Calculations with PBEsol in VASP 6.6.1 gave the band gap, shear modulus, volume per atom and bulk modulus for 8 crystals of four elements, which are tabulated below.

```
crystal,structure,band gap (eV),shear modulus (GPa),volume per atom (Å³),bulk modulus (GPa)
AlCuAgIr,P3m1,0.00,70,14.2,170.3
Cu2SiSeS2,Imm2,0.28,35,18.2,87.2
Ca6As3Br2Cl,P31m,1.74,8,30.2,35.1
FePdAs2Se2,P2_1,0.29,85,16.7,134.3
TaCu3TeSe3,R3m,1.33,25,22.8,38.9
ZrTi2CN2,I4/mmm,0.00,187,10.5,265.6
TiTaCoRu,Pmmm,0.00,81,14.2,226.9
Mg4Ni3AgSb4,P-43m,0.00,44,19.1,85.5
```

In general, a larger band gap went together with a larger volume per atom, although not in every case. The comparison of FePdAs2Se2 with Mg4Ni3AgSb4 ran counter to this: a band gap of 0.29 eV against 0.00 eV came with a volume per atom of 16.7 Å³ against 19.1 Å³, so the volume per atom of FePdAs2Se2 was smaller.